### Crystals of two elements: calculated mean nearest-neighbour distance, band gap and effective electron mass

Listed below are 7 crystals of two elements together with their mean nearest-neighbour distance, band gap and effective electron mass, as calculated with optB88-vdW in CP2K. The mean atomic mass column needs no calculation, since it is fixed by the formula of each crystal.

| crystal | structure | mean nearest-neighbour distance (Å) | band gap (eV) | electron mass (mₑ) | mean atomic mass (u) |
|---|---|---|---|---|---|
| BN | P6_3/mmc | 1.4514 | 3.625 | 0.55 | 12.41 |
| CaF2 | fluorite | 2.3746 | 7.205 | 0.55 | 26.02 |
| AlSe | C2/m | 2.4822 | 1.406 | 0.44 | 52.98 |
| SnC | P6_3mc | 2.2164 | 1.210 | 0.10 | 65.36 |
| HgF2 | fluorite | 2.4372 | 0.913 | 0.27 | 79.53 |
| BaSe | rock salt | 3.3400 | 2.097 | 0.39 | 108.15 |
| AuBr | I4_1/amd | 2.4681 | 1.683 | 0.66 | 138.44 |

Of the crystals in the table, AuBr has the largest effective electron mass, at 0.66 mₑ, and SnC the smallest, at 0.10 mₑ. As a rule, crystals with a larger band gap also tend to have a larger effective electron mass, though the tendency is not strict. The tendency breaks down for BN and AuBr: BN has the larger band gap of the two (3.625 eV against 1.683 eV), yet its effective electron mass (0.55 mₑ) is smaller than that of AuBr (0.66 mₑ).